Fermi velocity and density of states near the Fermi level for a set of crystals of three elements

For 15 crystals of three elements, Fermi velocity and density of states near the Fermi level were computed with Quantum ESPRESSO at the AM05 level and are collected below. Prior to these calculations, the geometries were relaxed using PBEsol. The formula alone determines the mean atomic mass listed in the table.

| crystal | mean Fermi velocity (×10⁵ m/s) | DOS within 0.2 eV of the Fermi level (states/eV per atom) | mean atomic mass (u) |
|---|---|---|---|
| CoNiRu2 (P2/m) | 2.307 | 1.610 | 80 |
| Fe2RuPb (Heusler) | 2.918 | 1.172 | 105 |
| CrGaCo2 (Heusler) | 1.225 | 1.091 | 60 |
| GaFe2Ru (Heusler) | 2.365 | 1.060 | 71 |
| VFeC (P3m1) | 2.231 | 1.039 | 40 |
| CoCu2Sn (Heusler) | 3.658 | 0.821 | 76 |
| FeCoB2 (Amm2) | 1.975 | 0.700 | 34 |
| Cu2AgIr (I-4m2) | 2.632 | 0.694 | 107 |
| MnGaCo2 (Heusler) | 1.858 | 0.606 | 61 |
| FePtB2 (Amm2) | 3.072 | 0.476 | 68 |
| In2SbP (R-3m) | 8.122 | 0.467 | 96 |
| CuBiSe2 (R3m) | 4.204 | 0.416 | 108 |
| TiVC2 (P4/mmm) | 4.514 | 0.407 | 31 |
| CuBiTe2 (R3m) | 4.205 | 0.383 | 132 |
| GaFeCo2 (Heusler) | 5.390 | 0.326 | 61 |

Crystals with a higher Fermi velocity tend to have a lower density of states near the Fermi level. This does not hold for Fe2RuPb and MnGaCo2: Fe2RuPb has the higher Fermi velocity (2.918 ×10⁵ m/s against 1.858 ×10⁵ m/s), but its density of states near the Fermi level is higher (1.172 states/eV per atom against 0.606 states/eV per atom). GaFe2Ru and FeCoB2 also deviate from this trend. Although GaFe2Ru has the higher Fermi velocity (2.365 ×10⁵ m/s against 1.975 ×10⁵ m/s for FeCoB2), its density of states near the Fermi level is higher, at 1.060 states/eV per atom compared with 0.700 states/eV per atom. The highest Fermi velocity in the table belongs to In2SbP (8.122 ×10⁵ m/s), the lowest to CrGaCo2 (1.225 ×10⁵ m/s).